### Defect formation energy and density of states near the Fermi level across point defects in crystals that contain selenium, calculated values

The defect formation energy and density of states near the Fermi level of 12 point defects in crystals that contain selenium are tabulated below. I obtained them from calculations with rev-vdW-DF2, carried out in VASP.

```
crystal,crystal structure,defect,defect formation energy (eV),DOS within 0.4 eV of the Fermi level (states/eV per atom)
PtSe2,CdI2 type,"Li interstitial, +2.4% biaxial strain in the (0001) plane, cell of 28 atoms",-0.98,0.311
TaMoSe4,P-6m2,"H interstitial, cell of 25 atoms",-0.71,0.269
NbMo3Se4S4,Pm,"Nb-on-Mo antisite (next to 3 S and 3 Se), cell of 24 atoms",-0.46,0.376
PtSeS,P3m1,"S-on-Se antisite (site 1 of 3), cell of 36 atoms",-0.21,0.214
PtSnSe4,P-3m1,"Pt-on-Se antisite (next to 3 Sn), cell of 24 atoms",0.89,0.204
NbBSe,R-3m,"B vacancy, cell of 23 atoms",2.39,0.318
NbMo3Se8,P-6m2,"Se vacancy (site 4 of 4), cell of 35 atoms",3.10,0.302
TiMo3Te6Se2,P3m1,"Se vacancy (next to 3 Mo), cell of 35 atoms",3.24,0.450
NbWSe3S,P3m1,"Se vacancy (site 2 of 3), cell of 23 atoms",3.39,0.474
HfMoTeSe3,P3m1,"Te-on-Hf antisite, cell of 24 atoms",3.45,0.344
NbMoSe2S2,P-6m2,"S-on-Mo antisite, cell of 24 atoms",4.33,0.563
NbWSeS3,P3m1,"S-on-W antisite, cell of 24 atoms",4.56,0.498
```

Sorting the table by defect formation energy puts most crystals in a similar order by density of states near the Fermi level, so a higher defect formation energy usually means a higher density of states near the Fermi level. I find that the Pt-on-Se antisite in PtSnSe4 and the Li interstitial in PtSe2 break the tendency. The Pt-on-Se antisite in PtSnSe4 has the higher defect formation energy (0.89 eV to −0.98 eV), while its density of states near the Fermi level, 0.204 states/eV per atom, is lower than that of the Li interstitial in PtSe2, 0.311 states/eV per atom.

The S-on-W antisite in NbWSeS3 has the highest defect formation energy in the table, at 4.56 eV, and the Li interstitial in PtSe2 the lowest defect formation energy, at −0.98 eV. I split the table into the 3 crystals that contain platinum and the remainder. The mean defect formation energy is −0.10 eV in the first group and 2.59 eV in the second.

Defect energies are given for neutral defects, with atoms exchanged with the pure elements.